For 15 films that contain zirconium, the table gives the surface energy and mean nearest-neighbour distance as obtained from r2SCAN calculations carried out with the unnamed code.

| crystal | crystal structure | film | surface energy (J/m²) | mean nearest-neighbour distance (Å) |
|---|---|---|---|---|
| SrZrTiPbO6(100) | I-4 | 5.7 Å | 0.882 | 1.98 |
| Zr3HfO8(010) | Immm | 6.9 Å | 0.896 | 1.99 |
| ZrB2(10-11) | P6/mmm | 10.8 Å | 2.953 | 2.03 |
| Zr3C2(0001) | R-3c | 5.4 Å | 2.512 | 2.03 |
| Li2MgZrO4(100) | I-4m2 | 10.5 Å | 1.040 | 2.06 |
| BaZrO3(100) | I4/mcm | 6.0 Å | 1.115 | 2.12 |
| ZrHfNbN3(11-20) | P3m1 | 9.5 Å | 2.543 | 2.13 |
| ZrTa3C4(010) | P2_1/m | 4.8 Å | 3.667 | 2.17 |
| YZrN2(11-20) | R-3m | 13.2 Å | 2.595 | 2.25 |
| ZrHfCo4Si4(010) | C2/m | 3.7 Å | 2.585 | 2.30 |
| Zr2AlC(10-10) | P6_3/mmc | 11.4 Å | 2.295 | 2.41 |
| Zr2Ni(101) | I4/mcm | 4.0 Å | 1.814 | 2.49 |
| Zr2Fe(101) | I4/mcm | 8.3 Å | 1.935 | 2.52 |
| ZrTiSi3Ge(100) | C2 | 6.6 Å | 1.637 | 2.53 |
| ZrAl3(100) | I4/mmm | 8.0 Å | 1.818 | 2.82 |

Knowing the mean nearest-neighbour distance of a crystal in this table tells us little about its surface energy. Of the crystals listed, ZrTa3C4(010) has the highest surface energy, 3.667 J/m², and SrZrTiPbO6(100) the lowest, 0.882 J/m².